I calculated the degree of spin polarisation near the Fermi level and minimum optical phonon frequency of 6 crystals with the Heusler structure that contain germanium with r2SCAN. The program used was the unnamed code. The results are collected in the table.

```
crystal  degree of spin polarisation (%)  min. optical phonon at Γ (cm⁻¹)
CrCo2Ge                            95.48                              223
MnCo2Ge                            80.11                              222
TiCo2Ge                            99.91                              219
MnRu2Ge                            89.58                              193
MnRh2Ge                            70.93                              181
MnPd2Ge                             3.13                              102
```

TiCo2Ge has a degree of spin polarisation near the Fermi level of 99.91 %. This is the highest degree of spin polarisation near the Fermi level in the table. MnPd2Ge has the lowest degree of spin polarisation near the Fermi level, at 3.13 %. In most cases, a higher degree of spin polarisation near the Fermi level goes with a higher minimum optical phonon frequency. The trend does not hold for TiCo2Ge and CrCo2Ge. TiCo2Ge has a degree of spin polarisation near the Fermi level of 99.91 %, while CrCo2Ge has 95.48 %. However, TiCo2Ge has a minimum optical phonon frequency of 219 cm⁻¹, which is lower than the 223 cm⁻¹ of CrCo2Ge.